### Calculated elastic constant C12, volume per atom and formation energy of crystals of 5 elements

Calculated with MACE-MPA-0 in MACE, the elastic constant C12, volume per atom and formation energy of 9 crystals of 5 elements are set out below. Unlike the other values, the mean atomic mass is fixed by the formula and was not calculated.

```
crystal,C12 (GPa),mean atomic mass (u),volume per atom (Å³),formation energy (eV/atom)
BaNaCeAsO6 (F-43m),74,47.14,13.924,-2.46
TiAlRuBiO6 (R3),143,48.09,11.508,-2.05
LiNbAgBiO6 (R3),74,51.27,12.844,-1.63
NaLiTaNbS6 (R3),37,49.61,21.124,-0.89
Mg8Hg4Te7Se4S (P3m1),29,93.25,32.438,-0.73
Ca3Cu3SbAsP (P-6),47,59.84,19.940,-0.63
Al2Ga3InP3N3 (P31m),53,42.74,15.998,-0.45
Al4Ga4AsP3N4 (R3m),62,38.17,16.105,-0.42
Co4PtRu2Si2Ge2 (P3m1),190,75.85,13.331,-0.24
```

Where the volume per atom is larger, the elastic constant C12 is generally lower. Compare Al4Ga4AsP3N4 with Al2Ga3InP3N3: the volume per atom is 16.105 Å³ for Al4Ga4AsP3N4 and 15.998 Å³ for Al2Ga3InP3N3, so larger for Al4Ga4AsP3N4, whereas the elastic constant C12 of Al4Ga4AsP3N4, 62 GPa, is higher than that of Al2Ga3InP3N3, 53 GPa.